A computational survey of net spin moment per atom, band gap and mean nearest-neighbour distance in single layers

For 7 single layers, the net spin moment per atom, band gap and mean nearest-neighbour distance were determined by calculation. The method was LDA and the code was CP2K.

```
crystal    net moment per atom (μB)  band gap (eV)  mean nearest-neighbour distance (Å)
MnS2                           0.91            0.0                               2.2811
VS2                            0.00            0.0                               2.3116
CrAsSe4                        0.34            0.0                               2.4558
ZrMnPTe2                       0.34            0.0                               2.5304
VTe2                           0.31            0.0                               2.6728
MnBiSbTe4                      0.71            0.5                               2.9212
MnBi2Te4                       0.71            0.6                               2.9421
```

Across the table, the mean nearest-neighbour distance spans from 2.2811 Å in MnS2 up to 2.9421 Å in MnBi2Te4. In broad terms, the band gap tends to be larger where the mean nearest-neighbour distance is larger.